Calculated minimum direct gap and effective hole mass of crystals that contain hafnium

For 14 crystals that contain hafnium we calculated the minimum direct gap and effective hole mass with PBE, running VASP 6.6.1, and the results are summarised below. The mean atomic mass column is derived from the formula and is not a result of the runs.

```
crystal               mean atomic mass (u)  minimum direct gap (eV)  hole mass (mₑ)
HfZnFe2O6 (R3)                        45.2                    0.759             2.0
SrHfFe2O6 (R3)                        47.4                    0.942             3.1
Zr3HfS8 (P1)                          59.1                    1.026             0.5
HfGeSn2O8 (Imm2)                      51.4                    1.464             1.6
HfPbO3 (Cm)                           86.7                    1.839             0.9
HfSiGeN4 (Pm)                         47.9                    2.065             1.5
ZrHf2Si4SnO16 (Immm)                  39.0                    2.103             1.7
HfSnO4 (Cmmm)                         60.2                    2.152             1.8
Hf3GeO8 (Cmmm)                        61.3                    2.388             2.1
Hf2SiGeO8 (Cmm2)                      48.8                    2.606             2.1
ZrHfSi2N4O2 (P1)                      41.4                    2.949             1.4
KScHf2O6 (Amm2)                       53.7                    3.608             1.8
Sr2ZrHfO6 (P4/m)                      54.1                    3.647             1.3
Zr2HfSiO8 (I-4m2)                     43.1                    4.353             7.1
```

The values give no clear sign that minimum direct gap and effective hole mass are connected in this set.